Crystals of space group P3m1: lattice parameter a, degree of spin polarisation near the Fermi level and density of states near the Fermi level

The lattice parameter a, degree of spin polarisation near the Fermi level and density of states near the Fermi level shown below were computed for 9 crystals of space group P3m1 using PBE+D3(BJ) in GPAW 26.7.0.

| crystal | a (Å) | degree of spin polarisation (%) | DOS within 0.2 eV of the Fermi level (states/eV per atom) |
|---|---|---|---|
| TiMoTeS3 | 3.25 | 31 | 0.63 |
| TiReSeS3 | 3.28 | 47 | 0.65 |
| VSbS4 | 3.47 | 44 | 0.52 |
| ZrVSe3S | 3.53 | 57 | 0.34 |
| VSnSe2S2 | 3.56 | 75 | 0.39 |
| Zr2VSe3S3 | 3.57 | 59 | 0.26 |
| VSn2Se3S3 | 3.62 | 73 | 0.25 |
| HfVPtSe6 | 3.64 | 65 | 0.33 |
| VInTe3 | 4.11 | 94 | 0.64 |

Crystals with a higher degree of spin polarisation near the Fermi level tend to have a larger lattice parameter a as well. Among the departures from this tendency is VSnSe2S2. Its degree of spin polarisation near the Fermi level of 75 % exceeds the 65 % of HfVPtSe6, whereas its lattice parameter a (3.56 Å) is smaller than the 3.64 Å found for HfVPtSe6. At one end of the range stands VInTe3, with a degree of spin polarisation near the Fermi level of 94 %, and at the other TiMoTeS3, with 31 %.